## Results for films with (100) faces: band gap and ionisation energy

The table lists band gap and ionisation energy for 6 films with (100) faces, calculated with PBE in CP2K.

| crystal | crystal structure | film | band gap (eV) | ionisation energy (eV) |
|---|---|---|---|---|
| Si3Pb2C5(100) | C2 | 11.2 Å | 0.9 | 4.003 |
| Al3AsP2(100) | – | 8 Å, As at the surface | 1.3 | 5.538 |
| Si3Ge2(100) | C2/m | 5.7 Å, H-capped | 1.7 | 4.946 |
| SiGe(100) | Pmma | 4.0 Å, H-capped | 2.2 | 4.776 |
| AlGaO3(100) | C2/m | 5.9 Å | 2.9 | 6.870 |
| ZrO2(100) | Pca2_1 | 8.0 Å | 3.8 | 7.096 |

The largest band gap in the table belongs to ZrO2(100) (3.8 eV), the smallest to Si3Pb2C5(100) (0.9 eV). Ionisation energy and band gap tend to move together here. Crystals with a higher ionisation energy mostly show a larger band gap. Compared with SiGe(100), Al3AsP2(100) has a higher ionisation energy (5.538 eV against 4.776 eV) but a smaller band gap (1.3 eV against 2.2 eV), contrary to the tendency.